This memo covers 9 crystals with the wurtzite structure. Their band gaps were calculated with Quantum ESPRESSO using TPSS, and the results are tabulated below. Structural relaxation was carried out separately, with r2SCAN, prior to these calculations. The mean atomic mass column comes from the formula alone and involves no calculation.

```
crystal  band gap (eV)  mean atomic mass (u)
MgO                3.7                    20
ZnO                0.9                    41
NbN                0.0                    53
SiC                2.4                    20
BP                 1.1                    21
LiF                8.4                    13
PdO                0.0                    61
CdS                1.4                    72
CdO                0.0                    64
```

On the whole, crystals with a higher mean atomic mass have a smaller band gap. CdS and NbN are an exception: the mean atomic mass of CdS is higher (72 u against 53 u), but its band gap of 1.4 eV is larger than that of NbN (0.0 eV).